Notes on crystals that contain gold: product of resistivity and mean free path and mean nearest-neighbour distance

Each row is one of 9 crystals that contain gold. The columns hold the product of resistivity and mean free path and mean nearest-neighbour distance. We calculated them in VASP with r2SCAN.

| crystal | resistivity × mean free path (×10⁻¹⁶ Ω m²) | mean nearest-neighbour distance (Å) |
|---|---|---|
| Ag2AuSn (P-6m2) | 9.62 | 2.91 |
| InAg2Au (P4/mmm) | 9.44 | 2.90 |
| La2CuAu (P4/mmm) | 11.94 | 3.20 |
| MgAu (CsCl type) | 8.82 | 2.83 |
| Au5Sn (R32) | 12.43 | 2.93 |
| InAg2Au (P3m1) | 13.01 | 2.91 |
| Cu2AgAu (I4/mmm) | 8.31 | 2.69 |
| AgAu2Sn (P4/mmm) | 12.09 | 2.85 |
| AuPt (P4/mmm) | 7.98 | 2.83 |

Crystals with a larger product of resistivity and mean free path tend to have a larger mean nearest-neighbour distance as well. Compare InAg2Au (P3m1) with La2CuAu. The product of resistivity and mean free path is 13.01 ×10⁻¹⁶ Ω m² for InAg2Au (P3m1) and 11.94 ×10⁻¹⁶ Ω m² for La2CuAu. By the tendency, you would expect the opposite of what we find: the mean nearest-neighbour distance of InAg2Au (P3m1) is smaller, 2.91 Å against 3.20 Å.